Here you will find calculated values of the minimum direct gaps for 7 crystals that contain sulfur. The calculations were done with GLLB-SC in GPAW. The geometries were not relaxed with the method used for the values here, but with r2SCAN. The column with the mean atomic mass is derived from the formula of each crystal rather than calculated.

| crystal | structure | minimum direct gap (eV) | mean atomic mass (u) |
|---|---|---|---|
| MgZn3S4 | P3m1 | 3.9 | 44 |
| Zn2SeS | P-4m2 | 2.8 | 60 |
| FeSb2S4 | Pnma | 1.3 | 61 |
| ZnBeHgS3 | P3m1 | 2.0 | 62 |
| Ga2HgS4 | I-4 | 2.9 | 67 |
| Ge2Sb2Te3S2 | Cm | 0.7 | 93 |
| Pb2SeS | Pmn2_1 | 1.1 | 131 |

Of all crystals in the table, MgZn3S4 has the largest minimum direct gap (3.9 eV) and Ge2Sb2Te3S2 the smallest (0.7 eV). There is a tendency, with some exceptions, for the minimum direct gap to be smaller in crystals where the mean atomic mass is higher.

Compare Ga2HgS4 with FeSb2S4. Although Ga2HgS4 has the higher mean atomic mass (67 u, against 61 u for FeSb2S4), its minimum direct gap of 2.9 eV is larger than the 1.3 eV of FeSb2S4. The mean minimum direct gap is 2.9 eV for the 3 crystals that contain zinc and 1.5 eV for all the others. Although Zn2SeS and FeSb2S4 are almost equal in mean atomic mass (60 u against 61 u), the minimum direct gap of Zn2SeS is 2.8 eV and that of FeSb2S4 is 1.3 eV.